**Computed electron affinity, ionisation energy and band gap, films with (010) faces**

The table below gives calculated electron affinity, ionisation energy and band gap for 8 films with (010) faces, obtained with PBE as implemented in SIESTA 5.4.2. All structures were relaxed with PBEsol in an earlier step, and were not relaxed again for these calculations.

```
crystal         crystal structure    film  electron affinity (eV)  ionisation energy (eV)  band gap (eV)
Ga3InAs4(010)                  Cm  10.2 Å                   3.758                     5.0            1.2
GaInN2(010)                Pmc2_1  17.5 Å                   4.342                     4.9            0.6
YScN2(010)                   C2/m   8.3 Å                   2.171                     2.5            0.3
K2BiSbTe4(010)               C2/m  11.2 Å                   3.178                     4.1            0.9
Ta2O5(010)                   Pmmn   6.5 Å                   3.582                     5.4            1.8
LaTaO4(010)                Cmc2_1  22.0 Å                   2.819                     6.1            3.2
HfGeO4(010)                P2_1/m   3.9 Å                   2.704                     7.4            4.7
YTlBr4(010)                  Cmmm   5.2 Å                   3.105                     6.3            3.2
```

At 4.7 eV, the band gap of HfGeO4(010) is the largest in the table, whereas that of YScN2(010), at 0.3 eV, is the smallest. As a rule, though not without exception, a larger band gap is accompanied by a higher ionisation energy in this set.

The trend does not hold for K2BiSbTe4(010) and GaInN2(010). Although K2BiSbTe4(010) has the larger band gap of the two (0.9 eV versus 0.6 eV), its ionisation energy of 4.1 eV is lower than that of GaInN2(010) (4.9 eV). Averaged over the 3 entries that contain oxygen, the band gap is 3.2 eV, compared with 1.2 eV for the rest.